We calculate the mean nearest-neighbour distance, density and band gap of 9 crystals of space group I-4m2 that contain arsenic. We use HSE06 and run the calculations in the unnamed code. The table below shows the results. The column of mean atomic mass needs no calculation. The formula determines it.

```
crystal,mean nearest-neighbour distance (Å),density (g/cm³),mean atomic mass (u),band gap (eV)
Al2CuAsS2,2.3304,3.5,42.76,2.02
Al2CuAsSe2,2.4331,4.4,58.40,1.83
Al2CuAsTe2,2.5344,4.8,74.61,1.73
Ga3As2P,2.4196,4.9,65.00,1.73
Ga3SbAs2,2.5088,5.4,80.13,0.80
Ga3As2N,2.2477,5.6,62.17,0.25
SrTiNiAs2,2.6267,5.6,68.80,0.47
LuScAs2O8,1.7694,5.7,41.48,6.02
SrTaNiAs2,2.6611,7.7,95.42,0.00
```

- Crystals with a larger band gap mostly have a lower mean atomic mass.
- An exception is Al2CuAsTe2 against Ga3As2N: Al2CuAsTe2 has the larger band gap of the two (1.73 eV against 0.25 eV), yet its mean atomic mass of 74.61 u is higher than that of Ga3As2N (62.17 u).
- LuScAs2O8 has the largest band gap in the table, at 6.02 eV. SrTaNiAs2 has the smallest, at 0.00 eV.

We cannot tell from these calculations whether all the crystals can be made. Some of them are so far only on paper.